Here are the calculated lattice parameter a, formation energy and density of states near the Fermi level of 17 crystals of space group Pmmm that contain platinum. Method: PBEsol, run in VASP.

```
crystal       a (Å)  formation energy (eV/atom)  DOS within 0.2 eV of the Fermi level (states/eV per atom)
Co2NiPt      2.5769                     −0.0300                                                        1.1
Co2CuPt      2.5965                      0.0413                                                        1.1
Ni2PdPt      2.6715                     −0.0341                                                        1.5
Fe2PdPt      2.6752                     −0.1234                                                        0.6
Cu3Pt        2.6810                     −0.0943                                                        0.4
NiPtIr2      2.7024                      0.0782                                                        1.3
FePd2Pt      2.7024                     −0.0750                                                        1.0
Al3CuPtIr    2.8185                     −0.4144                                                        0.3
Zn2PdPt      2.8454                     −0.5699                                                        0.2
Al4NiCu2Pt   3.0128                     −0.5254                                                        0.2
MnFeCo5Pt    3.5203                      0.0123                                                        1.5
Ti2TaPtSi4   3.6738                     −0.4929                                                        0.8
PtGe3S4      3.6981                     −0.1995                                                        0.3
NiPdPtRu     3.7592                      0.1339                                                        1.5
Pd2Pt2SiGe   3.9108                     −0.5728                                                        0.3
Zn3Pt3Si2    3.9170                     −0.3156                                                        0.3
Mg3PtTe2Se2  4.0079                     −0.6496                                                        0.3
```

In formation energy, Mg3PtTe2Se2 sits at the bottom with −0.6496 eV/atom. NiPdPtRu sits at the top with 0.1339 eV/atom. In most cases, the crystal with the higher density of states near the Fermi level also has the higher formation energy.

Ni2PdPt and Co2CuPt break the trend. With 1.5 states/eV per atom, the density of states near the Fermi level of Ni2PdPt is higher than the 1.1 states/eV per atom of Co2CuPt. The formation energy of Ni2PdPt is lower, though: −0.0341 eV/atom against 0.0413 eV/atom. Crystals that contain silicon (3 of them) average −0.4604 eV/atom in formation energy, the rest −0.1750 eV/atom. Not all of these crystals may be possible to make. Some are known only from calculations.